Listed below are 10 crystals with the half-Heusler structure that contain tin together with their mean nearest-neighbour distance and density. These values were obtained from calculations with PBEsol performed in ABINIT. The column for the mean atomic mass was determined by the formula of each compound, not by the calculations.

| crystal | mean atomic mass (u) | mean nearest-neighbour distance (Å) | density (g/cm³) |
|---|---|---|---|
| TiNiSn | 75.09 | 2.54 | 7.38 |
| HfNiSn | 118.63 | 2.62 | 10.72 |
| InNiSn | 97.41 | 2.66 | 8.36 |
| MgCuSn | 68.85 | 2.67 | 5.88 |
| TiPtSn | 120.55 | 2.67 | 10.28 |
| NiSnSb | 99.72 | 2.72 | 8.05 |
| ScAuSn | 120.21 | 2.78 | 9.05 |
| MgAgSn | 83.63 | 2.79 | 6.21 |
| LuAuSn | 163.55 | 2.84 | 11.52 |
| InAuSn | 143.50 | 2.86 | 9.93 |

On the whole, the mean atomic mass increased with the density, so that crystals with a higher density mostly had a higher mean atomic mass. An exception to this tendency was HfNiSn: its density was higher than that of InAuSn (10.72 g/cm³ against 9.93 g/cm³), yet its mean atomic mass was lower (118.63 u against 143.50 u). The lower density of InAuSn despite its heavier atoms followed from their larger volume per atom: 24.005 Å³ for InAuSn and 18.371 Å³ for HfNiSn. The density was highest for LuAuSn, at 11.52 g/cm³, and lowest for MgCuSn, at 5.88 g/cm³. Separating the 3 crystals that contain gold from the others gave a mean density of 10.17 g/cm³ for the former and 8.13 g/cm³ for the latter.